**Computed density and product of resistivity and mean free path, crystals that contain carbon**

Calculated density and product of resistivity and mean free path for 9 crystals that contain carbon are tabulated here. Method: r2SCAN, program: unnamed code.

```
crystal   structure  density (g/cm³)  resistivity × mean free path (×10⁻¹⁶ Ω m²)
Hf2CO           R3m           10.463                                       24.43
Ta2NbCN2         Pm           11.734                                       20.70
ZrNbC           R3m            6.954                                       11.02
ZrMo2CN2       Imm2            8.064                                       11.03
Zr2C      CdI2 type            6.166                                       18.05
Ta2Mo2CN      I-4m2           12.577                                       12.00
TiW2CN2          Cm           12.568                                       81.80
Hf2C           R-3m           12.497                                       12.23
HfWC2         P-3m1           13.538                                       14.30
```

The product of resistivity and mean free path spans 11.02 ×10⁻¹⁶ Ω m² (ZrNbC) to 81.80 ×10⁻¹⁶ Ω m² (TiW2CN2). This table shows no consistent relation between the density and the product of resistivity and mean free path.